The table below lists the minimum direct gap and effective electron mass of 12 crystals that contain oxygen, all calculated with RPBE in VASP 6.6.1.

| crystal | structure | minimum direct gap (eV) | electron mass (mₑ) |
|---|---|---|---|
| LiNbO3 | R3c | 3.5 | 1.216 |
| Ge2SnO6 | C222 | 2.3 | 0.384 |
| TiAl2PbO6 | I-42m | 1.5 | 1.638 |
| SnC2O6 | C222 | 2.0 | 0.595 |
| Sc2SeO2 | I4/mmm | 2.0 | 3.044 |
| ZrHfTiGeO8 | I-4 | 3.4 | 2.829 |
| SrTiAl2O6 | I-42m | 1.6 | 1.499 |
| ZrHfPb2O6 | R3m | 3.2 | 0.383 |
| HfTiGe2O8 | Immm | 1.4 | 0.440 |
| Ge2N2O | Cmc2_1 | 2.4 | 0.310 |
| Ti2N2O | Cmc2_1 | 2.1 | 0.970 |
| ZrHfGeSnO8 | I-4 | 3.2 | 0.477 |

Knowing the minimum direct gap of a crystal in this table tells us little about its effective electron mass.